### Table of distance to the site's neighbours and change in volume per atom for point defects in crystals that contain carbon

Below are the distance to the site's neighbours and change in volume per atom of 11 point defects in crystals that contain carbon. They were calculated, not measured. The method was GFN1-xTB, and the program was tblite.

| crystal | crystal structure | defect | mean distance to neighbours (Å) | change in volume (%) |
|---|---|---|---|---|
| Si4GeSnC4 | R3m | 8.33% B | 2.036 | 1.2 |
| Ge3C | Cm | 3.7% Al | 2.071 | -0.1 |
| Si5Ge4C | I-4m2 | 10% Ga | 2.503 | 1.1 |
| Si6GeC5 | Cm | 5.56% Ga | 2.056 | 0.2 |
| Ti4C3 | R-3m | Zn-doped, cell of 28 atoms | 2.316 | -2.0 |
| Ti2C | I4_1/amd | O-doped, cell of 24 atoms | 2.141 | -0.1 |
| Ti8C5 | R-3m | O-doped, cell of 52 atoms | 2.147 | -0.1 |
| TaSi3C4 | P3m1 | 4.17% N | 2.054 | -0.5 |
| C | R-3m | 1.56% N, −0.75% biaxial strain in the (0001) plane | 1.390 | -0.3 |
| Si5Ge2C | R3m | As-doped, cell of 32 atoms | 2.460 | -0.7 |
| Si4Ge3C | P-43m | Al-doped, cell of 32 atoms | 2.264 | 0.7 |

A crystal's distance to the site's neighbours gives no clear hint of its change in volume per atom in this set. The distance to the site's neighbours is almost equal for Si4GeSnC4 with 8.33% B and Ge3C with 3.7% Al, at 2.036 Å and 2.071 Å. The change in volume per atom is not. It is 1.2 % for Si4GeSnC4 with 8.33% B and -0.1 % for Ge3C with 3.7% Al. The change in volume per atom ranges from -2.0 % for Zn-doped Ti4C3 to 1.2 % for Si4GeSnC4 with 8.33% B.